Here are elastic constant C12 and Grüneisen parameter for 7 crystals of two elements. All values come from PBEsol calculations run in Quantum ESPRESSO 7.5.

```
crystal     structure  C12 (GPa)  Grüneisen parameter at 300 K
Ag3Sn      Cu3Au type      92.81                          2.72
BaSi2       CdI2 type      37.24                          1.16
Mo3Ge           Pm-3n     152.48                          1.85
ScGa3      Cu3Au type      51.37                          1.85
K2Pt     antifluorite      10.95                          1.16
Be5Pd           F-43m      54.34                          1.51
InAs         wurtzite      42.34                          0.54
```

The Grüneisen parameter of Ag3Sn is largest in the table at 2.72, while that of InAs is smallest at 0.54. There is a general tendency for a larger Grüneisen parameter to come with a higher elastic constant C12. Not every pair follows it. For K2Pt the Grüneisen parameter is 1.16 and for InAs it is 0.54, but the elastic constant C12 of K2Pt (10.95 GPa) is lower than that of InAs (42.34 GPa).